Here we consider 15 crystals of space group P3m1 and report their formation energy, volume per atom and density, which were calculated at the PBEsol level with VASP. The mean atomic mass is not a result of the calculations but follows directly from the chemical formula.

```
crystal       formation energy (eV/atom)  mean atomic mass (u)  volume per atom (Å³)  density (g/cm³)
Cd3Te2S                           -0.415                104.08                30.916             5.59
Zn2Cd4Te3Se3                      -0.448                100.01                29.113             5.70
Mg4Se3S                           -1.264                 45.77                25.195             3.02
Zn3Cd3TeS5                        -0.596                 68.44                23.252             4.89
Al6SbAs2P3                        -0.403                 43.87                22.608             3.22
GaBAsP                             0.030                 46.61                16.651             4.65
GaAuSO                            -0.390                 78.69                16.329             8.00
Cu5Au4Sn3                          0.025                121.81                16.262            12.44
Hf3Al2W3C4                        -0.378                 99.08                13.426            12.25
Nb3VC2                            -0.463                 58.95                13.165             7.44
CoNiMo2                            0.227                 77.38                13.031             9.86
Al3NiCuPt                         -0.654                 66.38                12.999             8.48
CoNiRu2                            0.118                 79.94                12.062            11.01
ZrHf2CN2                          -1.686                 81.37                11.817            11.43
Ta2Nb3VN6                         -1.345                 64.63                10.310            10.41
```

Of all entries, Cu5Au4Sn3 shows the highest density and Mg4Se3S the lowest. In most cases, a crystal with a higher density than another has a smaller volume per atom.

An example of an exception is provided by Cu5Au4Sn3 and Al3NiCuPt. The density is higher for Cu5Au4Sn3 (12.44 g/cm³) than for Al3NiCuPt (8.48 g/cm³), but the volume per atom is larger for Cu5Au4Sn3, at 16.262 Å³ against 12.999 Å³. Comparing Cu5Au4Sn3 with Al3NiCuPt, the larger volume per atom of Cu5Au4Sn3 would by itself lower its density. Its mean atomic mass of 121.81 u, however, exceeds the 66.38 u of Al3NiCuPt, and since density is the ratio of the two, Cu5Au4Sn3 ends up the denser. Cd3Te2S and Al6SbAs2P3 form one more exception. The density is higher for Cd3Te2S (5.59 g/cm³) than for Al6SbAs2P3 (3.22 g/cm³), whereas the volume per atom of Cd3Te2S is larger, with 30.916 Å³ against 22.608 Å³ for Al6SbAs2P3. It may seem surprising that Cd3Te2S is denser than Al6SbAs2P3 while having more volume per atom. The explanation is the mean atomic mass: 104.08 u for Cd3Te2S against 43.87 u for Al6SbAs2P3. As density equals mean atomic mass divided by volume per atom, the heavier atoms settle the comparison. The 4 crystals that contain sulfur have a mean density of 5.38 g/cm³, compared with 8.81 g/cm³ for the rest.